Using VASP 6.6.1 and optB88-vdW, we determined the band gaps of 13 crystals of space group Fm-3m. The table summarizes these results. Prior to these calculations, the structures were relaxed with r2SCAN. The column for mean atomic mass followed from the composition alone and did not depend on the calculations.

```json
[
  {"crystal": "Ir7W", "band gap (eV)": 0.0, "mean atomic mass (u)": 191.17},
  {"crystal": "Pd7W", "band gap (eV)": 0.0, "mean atomic mass (u)": 116.10},
  {"crystal": "Cu7W", "band gap (eV)": 0.0, "mean atomic mass (u)": 78.58},
  {"crystal": "Ba2TaBiO6", "band gap (eV)": 2.7, "mean atomic mass (u)": 76.06},
  {"crystal": "Co7W", "band gap (eV)": 0.0, "mean atomic mass (u)": 74.55},
  {"crystal": "Cs2SnCl6", "band gap (eV)": 2.6, "mean atomic mass (u)": 66.36},
  {"crystal": "K2AuSbCl6", "band gap (eV)": 0.2, "mean atomic mass (u)": 60.96},
  {"crystal": "Ba2TaAlO6", "band gap (eV)": 3.7, "mean atomic mass (u)": 57.86},
  {"crystal": "Cs2GeF6", "band gap (eV)": 6.3, "mean atomic mass (u)": 50.27},
  {"crystal": "K2SnCl6", "band gap (eV)": 2.4, "mean atomic mass (u)": 45.51},
  {"crystal": "K2NaSbCl6", "band gap (eV)": 3.1, "mean atomic mass (u)": 43.56},
  {"crystal": "K2LiSbCl6", "band gap (eV)": 3.0, "mean atomic mass (u)": 41.96},
  {"crystal": "K2GeF6", "band gap (eV)": 6.4, "mean atomic mass (u)": 29.42}
]
```

The mean band gap was 0.0 eV among the 4 crystals that contain tungsten and 3.4 eV among the others. Crystals with a higher mean atomic mass mostly showed a smaller band gap. One deviation concerned Ba2TaBiO6 and K2AuSbCl6. Although Ba2TaBiO6 had the higher mean atomic mass, with 76.06 u against 60.96 u, its band gap (2.7 eV) was larger than that of K2AuSbCl6 (0.2 eV).